## Point defects in crystals that contain hafnium and their maximum shift of a host atom, defect formation energy and outward shift of the neighbours

The maximum shift of a host atom, defect formation energy and outward shift of the neighbours given below for 9 point defects in crystals that contain hafnium were obtained from PBE+D3(BJ) calculations performed with GPAW.

```
crystal,crystal structure,defect,max. shift of a host atom (Å),defect formation energy (eV),mean outward shift of neighbours (Å)
HfTe2,CdI2 type,"Te vacancy, cell of 26 atoms",0.284,1.82,0.28
HfTiN2Cl2,Pmm2,"Cl vacancy (next to 2 Ti), cell of 23 atoms",0.216,3.20,0.15
Hf4TeSe7,Pm,"Se vacancy (site 6 of 7), cell of 23 atoms",0.059,3.77,0.06
ZrHfSe4,P-3m1,"Se vacancy (next to 3 Hf), cell of 23 atoms",0.054,3.85,0.05
Hf5SeS9,P3m1,"Se-on-S antisite (site 9 of 9), cell of 45 atoms",0.048,0.57,0.04
ZrHfTiSe6,P3m1,"Hf vacancy, cell of 35 atoms",0.071,6.84,-0.04
ZrHfS4,P2/m,"Zr vacancy, cell of 23 atoms",0.902,7.33,-0.08
HfTi4Se10,P-3m1,"Ti vacancy (site 2 of 2), cell of 44 atoms",0.133,5.88,-0.11
Hf3SnS8,P-3m1,"Hf vacancy (site 2 of 2), cell of 35 atoms",0.124,9.41,-0.12
```

Across the table, the outward shift of the neighbours is largest for the Te vacancy in HfTe2 (0.28 Å) and smallest for the Hf vacancy in Hf3SnS8 (-0.12 Å). There is a general tendency for the outward shift of the neighbours to decrease as the defect formation energy increases. The Cl vacancy in HfTiN2Cl2 and the Se-on-S antisite in Hf5SeS9 depart from this trend: the Cl vacancy in HfTiN2Cl2 has the higher defect formation energy (3.20 eV against 0.57 eV), yet its outward shift of the neighbours is larger (0.15 Å against 0.04 Å).

The defect energies correspond to neutral defects, referenced to the pure elements for any atoms added or removed.